Here you will find 8 crystals of the Cu3Au type, each with its Fermi velocity, maximum zone-centre phonon frequency without LO shift, minimum optical phonon frequency and lattice parameter a. None of these values are measured. They come from PBEsol calculations run in GPAW 26.7.0.

```
crystal,mean Fermi velocity (×10⁵ m/s),"max. phonon at Γ, no LO shift (cm⁻¹)",min. optical phonon at Γ (cm⁻¹),a (Å)
Co3W,2.306,268.9,160.5,3.56
AlIr3,3.416,271.6,100.1,3.82
ScIr3,4.037,268.5,129.6,3.89
Ir3Mo,4.673,163.6,118.8,3.85
CrIr3,5.652,187.3,126.7,3.78
CuAg3,9.632,191.7,115.2,3.95
NaHg3,10.264,157.8,42.3,4.52
Mg3Cd,10.324,255.1,119.4,4.40
```

The lattice parameter a ranges from 3.56 Å for Co3W to 4.52 Å for NaHg3. Across the table, a higher Fermi velocity tends to go with a larger lattice parameter a. CrIr3 and ScIr3 are an example where the tendency fails: the Fermi velocity of CrIr3 is higher (5.652 ×10⁵ m/s against 4.037 ×10⁵ m/s), and still its lattice parameter a, 3.78 Å, is smaller than the 3.89 Å found for ScIr3.